Calculated density of states near the Fermi level and Fermi velocity for crystals that contain gold

We calculated density of states near the Fermi level and Fermi velocity for 11 crystals that contain gold with LDA, using VASP 6.6.1, and put the results in the table below. The atomic positions and cells were relaxed with PBEsol first. Just to be clear, the mean atomic mass comes from the formula, not from the calculations.

| crystal | structure | mean atomic mass (u) | DOS within 0.2 eV of the Fermi level (states/eV per atom) | mean Fermi velocity (×10⁵ m/s) |
|---|---|---|---|---|
| AuBr | Cmcm | 138 | 0.2 | 3.720 |
| CuAu2 | P-3m1 | 152 | 0.3 | 11.547 |
| AlAu2Sn | P-6m2 | 135 | 0.3 | 10.731 |
| CuAu | P4/mmm | 130 | 0.3 | 10.890 |
| LiAuSn2 | P-3m1 | 110 | 0.4 | 9.859 |
| InAuSeS | R3m | 106 | 0.5 | 5.736 |
| AuSn2 | fluorite | 145 | 0.5 | 9.626 |
| AuPt | R-3m | 196 | 0.6 | 6.276 |
| TiAu | Pmma | 122 | 1.2 | 2.763 |
| FeNiAu2 | P4/mmm | 127 | 1.5 | 1.998 |
| TiAu | CsCl type | 122 | 1.7 | 2.687 |

Of all the crystals listed, CuAu2 comes out with the highest Fermi velocity, 11.547 ×10⁵ m/s, while FeNiAu2 has the lowest, 1.998 ×10⁵ m/s. Crystals with a higher Fermi velocity mostly have a lower density of states near the Fermi level. One exception is LiAuSn2 against AuBr: LiAuSn2 has the higher Fermi velocity (9.859 ×10⁵ m/s versus 3.720 ×10⁵ m/s), but its density of states near the Fermi level is higher, 0.4 states/eV per atom versus 0.2 states/eV per atom. Averaged over the 3 crystals that contain tin, Fermi velocity comes to 10.072 ×10⁵ m/s. For all the others it's 5.702 ×10⁵ m/s.